Results for crystals that contain aluminium: estimated Vickers hardness, transverse speed of sound and minimum optical phonon frequency

The table below lists the estimated Vickers hardness, transverse speed of sound and minimum optical phonon frequency of 10 crystals that contain aluminium. All values were calculated with SevenNet-l3i5 in SevenNet.

```
crystal,structure,estimated Vickers hardness (GPa),transverse speed of sound (km/s),min. optical phonon at Γ (cm⁻¹)
AlIn5As4N2,Pmm2,3.18,1.92,34.81
Al2SbAs,P-4m2,3.43,2.44,83.11
Al2In4As3P3,P3m1,4.52,2.60,32.76
AlGa2As2P,Cm,4.98,2.79,87.04
Al4As3P,Pmm2,5.01,3.16,84.50
Al2Ga3InP6,Pm,5.86,3.28,64.00
Al2Ga3AsP4,Imm2,5.87,3.28,78.53
Al5AsP4,R3m,5.94,3.89,61.38
AlGa5AsN5,Cm,9.14,3.32,74.89
AlN,wurtzite,17.34,5.99,237.29
```

Of all crystals in the table, AlN has the highest transverse speed of sound, at 5.99 km/s. The lowest transverse speed of sound belongs to AlIn5As4N2, at 1.92 km/s. On the whole, the crystals with the higher transverse speed of sound are also those with the higher estimated Vickers hardness. The tendency does not hold for Al5AsP4 and AlGa5AsN5. Although the transverse speed of sound is higher for Al5AsP4, at 3.89 km/s compared with 3.32 km/s, its estimated Vickers hardness of 5.94 GPa is lower than the 9.14 GPa of AlGa5AsN5. A mean transverse speed of sound of 2.60 km/s holds for the 3 crystals that contain indium. The rest have a mean of 3.55 km/s.